I ran PBEsol calculations in the unnamed code on 9 point defects in crystals that contain oxygen to get their maximum shift of a host atom and outward shift of the neighbours. The table gives the results.

\begin{tabular}{lrrrr}
\hline
crystal & crystal structure & defect & max. shift of a host atom (Å) & mean outward shift of neighbours (Å) \\
\hline
CsSeO4 & I4\_1/amd & Se vacancy, cell of 23 atoms & 1.028 & -0.753 \\
HfTi2VO8 & Pm & Ti vacancy (site 1 of 2), cell of 23 atoms & 0.454 & 0.179 \\
CaRu2O6 & P-31m & Ca-on-Ru antisite, cell of 27 atoms & 0.310 & 0.297 \\
AlIn2Cu3O6 & C2/m & In vacancy, cell of 35 atoms & 0.261 & 0.162 \\
La2Ti2O7 & Fd-3m & La vacancy, cell of 43 atoms & 0.242 & -0.094 \\
MgZnO2 & P3m1 & O vacancy (next to 1 Mg and 3 Zn), cell of 35 atoms & 0.225 & -0.128 \\
Ca2CuBr2O2 & – & Ca vacancy, sheet, cell of 27 atoms & 0.222 & 0.191 \\
SiGeSn2O8 & P2/m & Sn vacancy, cell of 47 atoms & 0.195 & 0.016 \\
HfTiO4 & Pc & Hf-on-Ti antisite, cell of 24 atoms & 0.160 & 0.099 \\
\hline
\end{tabular}

Knowing the maximum shift of a host atom of a crystal in this table tells me little about its outward shift of the neighbours. The largest maximum shift of a host atom here belongs to the Se vacancy in CsSeO4, at 1.028 Å. At the other end is the Hf-on-Ti antisite in HfTiO4, with 0.160 Å.